This report covers 14 crystals of two elements. Their volume per atom and Fermi velocity were obtained from r2SCAN calculations carried out in GPAW 26.7.0 and are given in the following table.

| crystal | volume per atom (Å³) | mean Fermi velocity (×10⁵ m/s) |
|---|---|---|
| InCu (R-3m) | 17.7 | 12.5 |
| CuBi (rock salt) | 21.6 | 12.2 |
| CuAg (P3m1) | 14.7 | 11.9 |
| HfP2 (P6/mmm) | 16.1 | 7.9 |
| GaIr (R-3m) | 14.4 | 6.6 |
| Al3Rh (Cu3Au type) | 14.3 | 6.6 |
| AgW (Cmmm) | 16.5 | 6.0 |
| TaAl (CsCl type) | 16.6 | 4.7 |
| FePt3 (Cu3Au type) | 14.8 | 4.3 |
| CuRh (Cmmm) | 13.2 | 3.6 |
| ZrS (zinc blende) | 23.5 | 3.6 |
| YMg (CsCl type) | 27.7 | 3.4 |
| LiZr (P4/nmm) | 21.9 | 3.0 |
| TiH (P4_2/mmc) | 9.9 | 2.8 |

The values of volume per atom and Fermi velocity do not appear to be related in any systematic way here.